### Computed mean nearest-neighbour distance, surface energy and density of states near the Fermi level for films that contain molybdenum

Below are LDA values of mean nearest-neighbour distance, surface energy and density of states near the Fermi level for 9 films that contain molybdenum, all calculated with Quantum ESPRESSO.

```json
[
  {"crystal": "Mo2P2O(0001)", "crystal structure": "R-3m", "film": "6.2 Å", "mean nearest-neighbour distance (Å)": 2.034, "surface energy (J/m²)": 1.27, "DOS within 0.2 eV of the Fermi level (states/eV per atom)": 0.960},
  {"crystal": "TiMoN2(10-10)", "crystal structure": "P-3m1", "film": "7.3 Å", "mean nearest-neighbour distance (Å)": 2.055, "surface energy (J/m²)": 2.52, "DOS within 0.2 eV of the Fermi level (states/eV per atom)": 0.569},
  {"crystal": "TiMo(010)", "crystal structure": "Cmme", "film": "6.8 Å", "mean nearest-neighbour distance (Å)": 2.572, "surface energy (J/m²)": 2.56, "DOS within 0.2 eV of the Fermi level (states/eV per atom)": 1.435},
  {"crystal": "WMoSi4(100)", "crystal structure": "C2/m", "film": "15.6 Å", "mean nearest-neighbour distance (Å)": 2.544, "surface energy (J/m²)": 2.79, "DOS within 0.2 eV of the Fermi level (states/eV per atom)": 0.297},
  {"crystal": "Mo2N(10-11)", "crystal structure": "R-3m", "film": "9.8 Å", "mean nearest-neighbour distance (Å)": 2.073, "surface energy (J/m²)": 2.80, "DOS within 0.2 eV of the Fermi level (states/eV per atom)": 0.651},
  {"crystal": "NbMo5(010)", "crystal structure": "Cmmm", "film": "6.7 Å", "mean nearest-neighbour distance (Å)": 2.665, "surface energy (J/m²)": 3.36, "DOS within 0.2 eV of the Fermi level (states/eV per atom)": 0.968},
  {"crystal": "WMo4(010)", "crystal structure": "Fmmm", "film": "6.6 Å", "mean nearest-neighbour distance (Å)": 2.637, "surface energy (J/m²)": 3.36, "DOS within 0.2 eV of the Fermi level (states/eV per atom)": 0.898},
  {"crystal": "Nb2W3Mo2(001)", "crystal structure": "C2/m", "film": "14.0 Å", "mean nearest-neighbour distance (Å)": 2.637, "surface energy (J/m²)": 3.98, "DOS within 0.2 eV of the Fermi level (states/eV per atom)": 0.714},
  {"crystal": "WMo(100)", "crystal structure": "Cmmm", "film": "6.3 Å", "mean nearest-neighbour distance (Å)": 2.577, "surface energy (J/m²)": 4.11, "DOS within 0.2 eV of the Fermi level (states/eV per atom)": 1.252}
]
```

Mo2P2O(0001) sits at the bottom of the surface energy range with 1.27 J/m², and WMo(100) at the top with 4.11 J/m². Crystals with a higher surface energy tend to have a larger mean nearest-neighbour distance as well. Compared with NbMo5(010), WMo(100) has a higher surface energy (4.11 J/m² versus 3.36 J/m²) and yet a smaller mean nearest-neighbour distance (2.577 Å versus 2.665 Å).